The table lists the band gap, volume per atom and density of 9 crystals that contain zinc, calculated with PBE0 in the unnamed code. The mean atomic mass is not a result of the calculations. It follows from the formula.

```
crystal     structure  band gap (eV)  volume per atom (Å³)  mean atomic mass (u)  density (g/cm³)
ZnGeSb2         I-42d           1.10                  28.6                  95.4              5.5
ZnHgSe2            Cm           1.50                  26.1                 106.0              6.7
ZnPbP2          I-42d           1.16                  23.9                  83.6              5.8
ZnSe         wurtzite           3.01                  23.1                  72.2              5.2
ZnCdSi2As4        I-4           2.31                  22.8                  66.7              4.9
ZnGeAs2         I-42d           1.62                  22.7                  72.0              5.3
Zn2GePbP4         I-4           1.89                  21.9                  66.8              5.1
ZnGeP2          I-42d           2.62                  20.1                  50.0              4.1
ZnO               R3m           3.17                  11.9                  40.7              5.7
```

Of all entries, the volume per atom is largest for ZnGeSb2, at 28.6 Å³, and smallest for ZnO, at 11.9 Å³. The volume per atom follows the mean atomic mass in most cases: a higher mean atomic mass, a larger volume per atom. ZnHgSe2 has a higher mean atomic mass than ZnGeSb2, 106.0 u against 95.4 u, but a smaller volume per atom, 26.1 Å³ against 28.6 Å³. This runs against the trend.